This section collects degree of spin polarisation near the Fermi level and Fermi velocity for 6 crystals that contain manganese. The values are results of PBE calculations carried out with CP2K. The geometries were taken from an earlier relaxation with PBEsol. Unlike the other columns, the mean atomic mass is taken from the formula and not from the calculations.

| crystal | structure | degree of spin polarisation (%) | mean atomic mass (u) | mean Fermi velocity (×10⁵ m/s) |
|---|---|---|---|---|
| MnN | rock salt | 5.3 | 34.47 | 5.4 |
| MnPd2Ge | Heusler | 6.3 | 85.10 | 6.0 |
| MnPd2Sb | Heusler | 15.0 | 97.38 | 5.6 |
| MnGa2Co | P4/mmm | 16.1 | 63.33 | 4.5 |
| MnN | wurtzite | 31.1 | 34.47 | 2.8 |
| MnRu2Si | Heusler | 95.3 | 71.29 | 3.1 |

There is a general tendency for the Fermi velocity to be lower in crystals whose degree of spin polarisation near the Fermi level is higher. An exception is found in MnPd2Ge and MnN (rock salt). The degree of spin polarisation near the Fermi level is 6.3 % for MnPd2Ge and 5.3 % for MnN (rock salt), so MnPd2Ge has the higher degree of spin polarisation near the Fermi level, while its Fermi velocity, 6.0 ×10⁵ m/s, is higher than that of MnN (rock salt), 5.4 ×10⁵ m/s.